Calculations with PBEsol in the unnamed code gave the mean nearest-neighbour distance, density and density of states near the Fermi level shown below for 13 crystals of three elements. The column for mean atomic mass follows directly from each formula and involves no calculation of the crystal.

```json
[
  {"crystal": "TaWAs2 (Pmm2)", "mean nearest-neighbour distance (Å)": 2.5647, "density (g/cm³)": 13.003, "mean atomic mass (u)": 128.66, "DOS within 0.2 eV of the Fermi level (states/eV per atom)": 0.41},
  {"crystal": "ZnGaAu (half-Heusler)", "mean nearest-neighbour distance (Å)": 2.6063, "density (g/cm³)": 10.115, "mean atomic mass (u)": 110.69, "DOS within 0.2 eV of the Fermi level (states/eV per atom)": 0.33},
  {"crystal": "Pt2Si2Ge (I4/mmm)", "mean nearest-neighbour distance (Å)": 2.4978, "density (g/cm³)": 10.654, "mean atomic mass (u)": 103.79, "DOS within 0.2 eV of the Fermi level (states/eV per atom)": 0.26},
  {"crystal": "AlW2N (P6_3/mmc)", "mean nearest-neighbour distance (Å)": 2.3210, "density (g/cm³)": 13.419, "mean atomic mass (u)": 102.17, "DOS within 0.2 eV of the Fermi level (states/eV per atom)": 0.50},
  {"crystal": "MgCuSn (half-Heusler)", "mean nearest-neighbour distance (Å)": 2.6651, "density (g/cm³)": 5.884, "mean atomic mass (u)": 68.85, "DOS within 0.2 eV of the Fermi level (states/eV per atom)": 0.34},
  {"crystal": "IrRuO4 (Cmmm)", "mean nearest-neighbour distance (Å)": 1.9433, "density (g/cm³)": 9.514, "mean atomic mass (u)": 59.55, "DOS within 0.2 eV of the Fermi level (states/eV per atom)": 0.47},
  {"crystal": "HfTiSi4 (F222)", "mean nearest-neighbour distance (Å)": 2.5738, "density (g/cm³)": 6.325, "mean atomic mass (u)": 56.45, "DOS within 0.2 eV of the Fermi level (states/eV per atom)": 0.34},
  {"crystal": "MoGeC2 (P3m1)", "mean nearest-neighbour distance (Å)": 1.9765, "density (g/cm³)": 6.524, "mean atomic mass (u)": 48.15, "DOS within 0.2 eV of the Fermi level (states/eV per atom)": 0.42},
  {"crystal": "CoRuB2 (I-4m2)", "mean nearest-neighbour distance (Å)": 1.9569, "density (g/cm³)": 8.732, "mean atomic mass (u)": 45.41, "DOS within 0.2 eV of the Fermi level (states/eV per atom)": 0.51},
  {"crystal": "Co3NiSi4 (R3)", "mean nearest-neighbour distance (Å)": 2.3047, "density (g/cm³)": 6.775, "mean atomic mass (u)": 43.48, "DOS within 0.2 eV of the Fermi level (states/eV per atom)": 0.39},
  {"crystal": "Mg2Ni3P (R-3m)", "mean nearest-neighbour distance (Å)": 2.4061, "density (g/cm³)": 5.649, "mean atomic mass (u)": 42.61, "DOS within 0.2 eV of the Fermi level (states/eV per atom)": 0.51},
  {"crystal": "TiNbN2 (P-3m1)", "mean nearest-neighbour distance (Å)": 2.1396, "density (g/cm³)": 7.086, "mean atomic mass (u)": 42.20, "DOS within 0.2 eV of the Fermi level (states/eV per atom)": 0.38},
  {"crystal": "BeCu3S4 (P-43m)", "mean nearest-neighbour distance (Å)": 2.1315, "density (g/cm³)": 4.225, "mean atomic mass (u)": 40.99, "DOS within 0.2 eV of the Fermi level (states/eV per atom)": 0.54}
]
```

The density of states near the Fermi level ranges from 0.26 states/eV per atom for Pt2Si2Ge to 0.54 states/eV per atom for BeCu3S4. Most crystals with a higher density of states near the Fermi level show a smaller mean nearest-neighbour distance.

Mg2Ni3P departs from the tendency relative to MoGeC2: a higher density of states near the Fermi level (0.51 states/eV per atom against 0.42 states/eV per atom) with a larger mean nearest-neighbour distance (2.4061 Å against 1.9765 Å). Likewise, BeCu3S4 and IrRuO4 do not follow the tendency: although the density of states near the Fermi level of BeCu3S4 (0.54 states/eV per atom) is higher than that of IrRuO4 (0.47 states/eV per atom), the mean nearest-neighbour distance of BeCu3S4 (2.1315 Å) is larger than that of IrRuO4 (1.9433 Å). Averaged over the 3 crystals that contain silicon, the density of states near the Fermi level is 0.33 states/eV per atom. Over the remaining crystals it is 0.44 states/eV per atom.